The minimum direct gaps of crystals that contain gallium

What follows is a table of 11 crystals that contain gallium together with their minimum direct gaps. The values are not measured but calculated, using LDA as implemented in GPAW 26.7.0. The crystal structures used here had been relaxed beforehand with r2SCAN. Of the quantities in the table, only the mean atomic mass is not a calculated result, being given by the formula of each crystal.

| crystal | structure | minimum direct gap (eV) | mean atomic mass (u) |
|---|---|---|---|
| GaTlSe2 | I4/mcm | 0.33 | 108.0 |
| Ga3Os | P4_2/mnm | 0.81 | 99.8 |
| Ga2AsP | P-4m2 | 0.92 | 61.3 |
| Al2Ga4As3P3 | Pm | 1.15 | 54.2 |
| AlGaInN3 | P6_3mc | 0.97 | 42.3 |
| GaN | wurtzite | 2.05 | 41.9 |
| YGaO3 | C2/m | 3.34 | 41.3 |
| GaAlP2 | Pmn2_1 | 1.47 | 39.7 |
| ScGaN2 | R-3m | 2.72 | 35.7 |
| Sc5GaN6 | Amm2 | 1.46 | 31.5 |
| Al2GaB3N6 | P31m | 4.08 | 20.0 |

Among these crystals the minimum direct gap is largest for Al2GaB3N6, at 4.08 eV, and smallest for GaTlSe2, at 0.33 eV. The minimum direct gap broadly moves against the mean atomic mass, so that crystals whose mean atomic mass is higher tend to have a minimum direct gap that is smaller. The tendency does not hold everywhere. Compared with Sc5GaN6, YGaO3 has the higher mean atomic mass (41.3 u against 31.5 u) but a minimum direct gap that is larger, 3.34 eV against 1.46 eV.